### Crystals of two elements compared by band gaps

Take 10 crystals of two elements. Their band gaps were worked out with PBE0+SOC in the unnamed plane-wave code, and that is what the table shows. We didn't calculate the mean atomic mass. You can read it off the chemical formula.

```
crystal     structure  mean atomic mass (u)  band gap (eV)
Ga2O3        corundum                  37.5            5.4
GeO2           rutile                  34.9            4.6
Li2Se    antifluorite                  31.0            4.3
BaS3          P-42_1m                  58.4            3.2
BAs       zinc blende                  42.9            2.8
TlI         CsCl type                 165.6            1.9
InN          wurtzite                  64.4            1.3
Sb2Te3    tetradymite                 125.3            0.4
LaS         rock salt                  85.5            0.0
YSb         rock salt                 105.3            0.0
```

If you sort by band gap, the mean atomic masses tend to drop as you go, so a larger band gap mostly goes with a lower mean atomic mass. Compare TlI with LaS. The band gap is larger for TlI (1.9 eV against 0.0 eV), but the mean atomic mass of TlI is higher (165.6 u against 85.5 u).